Films that contain oxygen and their minimum direct gap, ionisation energy and electron affinity

For 9 films that contain oxygen, we compute the minimum direct gap, ionisation energy and electron affinity with HSE06@PBE, using GPAW 26.7.0, and collect the results in the table below. Before these calculations, we relax the crystal structures with r2SCAN.

| crystal | crystal structure | film | minimum direct gap (eV) | ionisation energy (eV) | electron affinity (eV) |
|---|---|---|---|---|---|
| GeO2(001) | P4_12_12 | 18.0 Å | 4.12 | 9.392 | 5.29 |
| HfSnO4(100) | Cmmm | 16.9 Å | 3.21 | 8.594 | 5.50 |
| YClO(100) | P4/nmm | 3.9 Å | 6.70 | 8.415 | 1.85 |
| SnO2(001) | Fd-3m | 9.0 Å | 2.66 | 7.542 | 4.88 |
| TaNbO5(010) | P2_1/m | 5.7 Å | 4.52 | 7.342 | 3.10 |
| ZnO(10-10) | wurtzite | 11.2 Å | 2.55 | 7.245 | 4.69 |
| HfO2(001) | P4_2/mnm | 9.6 Å | 5.56 | 7.210 | 1.69 |
| KIO3(11-20) | R3m | 12.3 Å | 4.22 | 6.810 | 2.59 |
| In2O3(0001) | R-3c | 4.9 Å | 2.60 | 6.681 | 4.08 |

The largest minimum direct gap we find is that of YClO(100), 6.70 eV, and the smallest minimum direct gap is that of ZnO(10-10), 2.55 eV. Most crystals follow one pattern here: the larger the minimum direct gap, the smaller the electron affinity. The trend breaks for GeO2(001) and In2O3(0001). Although the minimum direct gap of GeO2(001) is larger (4.12 eV, compared with 2.60 eV for In2O3(0001)), the electron affinity of GeO2(001) is larger (5.29 eV, compared with 4.08 eV).